Here we list 8 crystals of space group I4/mmm that contain oxygen together with their density, lattice parameter c and volume per atom. The values are results of HISS calculations that we run in the unnamed plane-wave code. The mean atomic mass needs no calculation, since the formula fixes it.

\begin{tabular}{lrrrr}
\hline
crystal & mean atomic mass (u) & density (g/cm³) & c (Å) & volume per atom (Å³) \\
\hline
Lu2NiO4 & 68 & 9.778 & 11.5018 & 11.466 \\
Bi2SeO2 & 106 & 9.677 & 12.1925 & 18.153 \\
SiPb2O4 & 72 & 9.242 & 13.5668 & 13.001 \\
Cd2SiO4 & 45 & 7.339 & 11.6464 & 10.244 \\
La2NiO4 & 57 & 7.133 & 12.4814 & 13.319 \\
Ba2GeO4 & 59 & 6.707 & 13.0048 & 14.547 \\
Y2NiO4 & 43 & 6.045 & 11.7091 & 11.792 \\
Sr2SiO4 & 38 & 5.380 & 12.1894 & 11.788 \\
\hline
\end{tabular}

The lattice parameter c ranges from 11.5018 Å for Lu2NiO4 to 13.5668 Å for SiPb2O4. Crystals with a larger lattice parameter c mostly have a larger volume per atom as well. Compare SiPb2O4 with Bi2SeO2: SiPb2O4 has the larger lattice parameter c, 13.5668 Å against 12.1925 Å, while its volume per atom of 13.001 Å³ is smaller than the 18.153 Å³ of Bi2SeO2. Bi2SeO2 and Sr2SiO4 have nearly the same lattice parameter c (12.1925 Å and 12.1894 Å), but clearly different volumes per atom (18.153 Å³ and 11.788 Å³).